The calculations used r2SCAN+rVV10 as implemented in the unnamed plane-wave code. They were carried out for 10 crystals that contain selenium. The table gives the resulting band gaps. The crystal structures had been relaxed with PBEsol before these calculations. The mean atomic mass depends only on the formula. It is not an output of the calculations.

| crystal | structure | mean atomic mass (u) | band gap (eV) |
|---|---|---|---|
| Pb4Te2SeS | P2/m | 149 | 0.69 |
| Pb3SeS2 | P-3m1 | 127 | 0.50 |
| Hg5Se2S3 | Cm | 126 | 0.00 |
| Hg3SeS2 | P-3m1 | 124 | 0.00 |
| VBiSe4 | Cmmm | 96 | 0.00 |
| ZnCdSeS | R3m | 72 | 1.24 |
| MnSe2 | Pa-3 | 71 | 0.00 |
| Mg2Cd2TeSeS2 | Cmm2 | 68 | 1.74 |
| Zn5Se2S3 | Cm | 58 | 2.26 |
| MgTi2Se2S2 | C2/m | 49 | 0.00 |

A crystal's mean atomic mass gives no clear hint of its band gap in this set. Compare ZnCdSeS with MnSe2. Their mean atomic masses nearly match, 72 u against 71 u. Their band gaps, 1.24 eV and 0.00 eV, are clearly apart.